**Crystals of space group F-43m that contain tin and their elastic constant C12 and minimum optical phonon frequency**

What we had here were 8 crystals of space group F-43m that contain tin, and for each of them we calculated the elastic constant C12 and minimum optical phonon frequency with MACE-MPA-0, using MACE 0.3.16.

```
crystal,C12 (GPa),min. optical phonon at Γ (cm⁻¹)
NiAu2Sn,125.96,79.93
Ag2PtSn,103.99,79.41
InAuPtSn,82.33,27.47
AgAu2Sn,89.00,72.98
NiAg2Sn,95.55,92.41
NiCu2Sn,127.05,127.57
Ni2AuSn,151.95,99.29
Ni2CuSn,154.01,126.02
```

The highest elastic constant C12 in the table belonged to Ni2CuSn (154.01 GPa), and the lowest elastic constant C12 belonged to InAuPtSn (82.33 GPa). As a tendency rather than a strict rule, the crystals with the higher minimum optical phonon frequencies also had the higher elastic constants C12. Take NiAg2Sn and NiAu2Sn. NiAg2Sn had a higher minimum optical phonon frequency (92.41 cm⁻¹ vs. 79.93 cm⁻¹) but a lower elastic constant C12 (95.55 GPa vs. 125.96 GPa), which went against the trend.